## Debye temperature and elastic constant C44 across crystals of space group Pm-3m

For 9 crystals of space group Pm-3m I calculated the Debye temperature and elastic constant C44 with PET-OMAD-S, using UPET, and collected the results in the table below.

```
crystal,elastic Debye temperature (K),C44 (GPa)
AlIn3N4,564,144.45
Ti3AlB,620,67.46
HfTi3N4,679,115.81
Sc3InN4,727,144.34
La3AlN,255,22.06
Zr4C3N,670,127.89
Bi,146,8.40
Ti3AlC,632,76.86
Sc3TlC,444,78.75
```

There is a general tendency for the elastic constant C44 to be higher when the Debye temperature is higher, but it is a tendency, not a strict rule. Compare HfTi3N4 with AlIn3N4. Although HfTi3N4 has the higher Debye temperature, 679 K against 564 K, its elastic constant C44 of 115.81 GPa is lower than that of AlIn3N4, 144.45 GPa. The Debye temperature ranges from 146 K for Bi up to 727 K for Sc3InN4.